### Densities of states near the Fermi level of crystals that contain ruthenium: calculated values

For 12 crystals that contain ruthenium, I calculated the densities of states near the Fermi level with RPBE in Quantum ESPRESSO. The results are in the table below. The structures were not relaxed in these calculations but had been relaxed with PBEsol before. I should add that the mean atomic mass comes from the formula, not from the calculations.

<table>
<tr><th>crystal</th><th>structure</th><th>DOS within 0.2 eV of the Fermi level (states/eV per atom)</th><th>mean atomic mass (u)</th></tr>
<tr><td>RuPbS4</td><td>Cmmm</td><td>0.987</td><td>72.75</td></tr>
<tr><td>NiCuRu</td><td>P3m1</td><td>1.140</td><td>74.44</td></tr>
<tr><td>AlRuSb2O6</td><td>C2/m</td><td>0.305</td><td>46.76</td></tr>
<tr><td>LaRu3Si2</td><td>P6/mmm</td><td>0.911</td><td>83.05</td></tr>
<tr><td>NbRuO4</td><td>I-4m2</td><td>0.511</td><td>43.00</td></tr>
<tr><td>NdRu3Si2</td><td>P6/mmm</td><td>0.926</td><td>83.94</td></tr>
<tr><td>Zr2RuC</td><td>P6_3/mmc</td><td>0.678</td><td>73.88</td></tr>
<tr><td>Co4NiRu5</td><td>P4/mmm</td><td>1.572</td><td>79.98</td></tr>
<tr><td>Co3Au3Ru2</td><td>P4mm</td><td>1.081</td><td>121.23</td></tr>
<tr><td>IrRu4</td><td>Cm</td><td>0.783</td><td>119.30</td></tr>
<tr><td>ZrTiRuN3</td><td>P3m1</td><td>0.392</td><td>47.03</td></tr>
<tr><td>CoNiRuSi6</td><td>P3m1</td><td>0.368</td><td>43.02</td></tr>
</table>

At 1.572 states/eV per atom, the density of states near the Fermi level of Co4NiRu5 is the highest in the table. That of AlRuSb2O6, at 0.305 states/eV per atom, is the lowest. There is a general tendency for the density of states near the Fermi level to be higher where the mean atomic mass is higher. This does not hold for IrRu4 and NiCuRu. The mean atomic mass of IrRu4 is higher, at 119.30 u against 74.44 u, but its density of states near the Fermi level is lower, at 0.783 states/eV per atom against 1.140 states/eV per atom. The tendency does not hold for AlRuSb2O6 and NbRuO4 either. Of these two, AlRuSb2O6 has the higher mean atomic mass (46.76 u versus 43.00 u), and yet its density of states near the Fermi level of 0.305 states/eV per atom is lower than that of NbRuO4, which is 0.511 states/eV per atom.